The following table holds calculated values of the band gap and effective electron mass for 8 crystals of space group Imm2. The calculations were done with WC in GPAW. The crystal structures had been relaxed with PBEsol before these calculations were made. Calculations of this kind do not show whether all of these crystals can be made, and some of them exist only on paper.

| crystal | band gap (eV) | electron mass (mₑ) |
|---|---|---|
| BaSrZr2O6 | 3.5 | 0.64 |
| Si2SnCO8 | 2.2 | 0.34 |
| HfSiGeSnO8 | 2.0 | 0.31 |
| HfSiGePbO8 | 0.8 | 0.22 |
| Zn2BeS3 | 2.9 | 0.22 |
| Si2SnPbO8 | 1.0 | 0.21 |
| Cd4HgS5 | 0.6 | 0.08 |
| AlGaInAs3 | 0.4 | 0.04 |

The effective electron mass and the band gap broadly rise together: the crystals with a larger effective electron mass mostly have a larger band gap. An exception is seen with HfSiGeSnO8 and Zn2BeS3: HfSiGeSnO8 has the larger effective electron mass (0.31 mₑ against 0.22 mₑ), yet its band gap (2.0 eV) is smaller than that of Zn2BeS3 (2.9 eV).